Below are 12 films with (10-10) faces with their electron affinity and ionisation energy, each calculated with LDA using CP2K. A separate method, PBE, supplies the relaxed crystal structures used here.

```
crystal               crystal structure             film  electron affinity (eV)  ionisation energy (eV)
SiC(10-10)                       P6_3mc  8.0 Å, H-capped                     2.2                     5.0
Sc2AlN3(10-10)                    P-3m1            5.4 Å                     3.6                     5.3
Si(10-10)                      P6_3/mmc  6.7 Å, H-capped                     3.6                     4.7
Al3In3Sb2AsP3(10-10)               P31m           18.9 Å                     4.2                     4.6
Ga6Sb3AsP2(10-10)                  P31m           18.7 Å                     4.5                     4.6
PbS(10-10)                       P6_3mc            7.1 Å                     4.5                     5.2
ScInO3(10-10)                  P6_3/mmc           12.0 Å                     4.5                     5.8
GaN(10-10)                     wurtzite            8.4 Å                     4.6                     6.0
TiSiC2(10-10)                    P6_3mc            8.4 Å                     4.6                     5.2
BP(10-10)                      wurtzite            5.5 Å                     4.8                     5.8
Zn3Si2GeN6(10-10)                  P31m           14.0 Å                     4.9                     5.4
ZnO(10-10)                     wurtzite            5.7 Å                     5.0                     6.3
```

In most pairs of crystals, the one with the higher ionisation energy also has the larger electron affinity. One exception involves Sc2AlN3(10-10) and Ga6Sb3AsP2(10-10). The ionisation energy of Sc2AlN3(10-10) (5.3 eV) exceeds that of Ga6Sb3AsP2(10-10) (4.6 eV), while its electron affinity (3.6 eV) is smaller than that of Ga6Sb3AsP2(10-10) (4.5 eV).